The following table gives 9 crystals that contain cobalt together with their Debye temperature, elastic constant C44 and elastic constant C12, as obtained from SevenNet-l3i5 calculations run in SevenNet.

```
crystal       structure  elastic Debye temperature (K)  C44 (GPa)  C12 (GPa)
AlCoRu     half-Heusler                            255         22        157
VCo2MoSi2         P-4m2                            382         47        153
TiCo6Mo           P-6m2                            382         56        192
CoSn          CsCl type                            222         39        146
CoPtSi         P6_3/mmc                            303         61        272
Al2Co2Pt         I4/mmm                            354         78        155
Ti3Co5            Im-3m                            335         63        153
AlGaCo     half-Heusler                            296         30         90
MnFeCo6           Fm-3m                            430        144        125
```

Of all the crystals in the table, MnFeCo6 has the highest Debye temperature, at 430 K, and CoSn the lowest Debye temperature, at 222 K. A higher elastic constant C44 and a higher Debye temperature tend to go together in these crystals, even if not every crystal fits the pattern. Look at Ti3Co5 and VCo2MoSi2 to see that the rule is not strict: Ti3Co5 has a higher elastic constant C44 (63 GPa against 47 GPa), but a lower Debye temperature (335 K against 382 K).